Calculated minimum optical phonon frequency and Debye temperature for crystals that contain aluminium

Below are minimum optical phonon frequency and Debye temperature of 12 crystals that contain aluminium. They come from PET-OMat-S calculations run in UPET 0.3.1.

```
crystal	structure	min. optical phonon at Γ (cm⁻¹)	elastic Debye temperature (K)
Li2TiAl	Heusler	225.8	532
Ti2AlCu	P4mm	152.1	442
ScAl3Ga2N6	Cm	142.6	683
NbAl2Co	P4/mmm	123.4	480
Sc3Al3Ga2Pt	P-62m	110.8	440
VAlC2	R-3m	105.2	922
Al5Co4Au	Cm	92.0	405
Al2In3P5	I-4m2	57.6	358
AlCo2Ir	Immm	46.1	391
Al4Sb3As	P3m1	42.0	294
TiTa8AlC6	P-6m2	30.7	423
La3AlB	Pm-3m	-46.5	194
```

Of all entries, VAlC2 has the highest Debye temperature (922 K). La3AlB has the lowest (194 K). The Debye temperature and the minimum optical phonon frequency tend to rise together. VAlC2 and Ti2AlCu go against the tendency. The Debye temperature is higher for VAlC2, at 922 K against 442 K. Its minimum optical phonon frequency is still lower, at 105.2 cm⁻¹ against 152.1 cm⁻¹.

Some entries in the phonon table are negative. These are imaginary frequencies, listed with a minus sign. They show that the structure is unstable as given.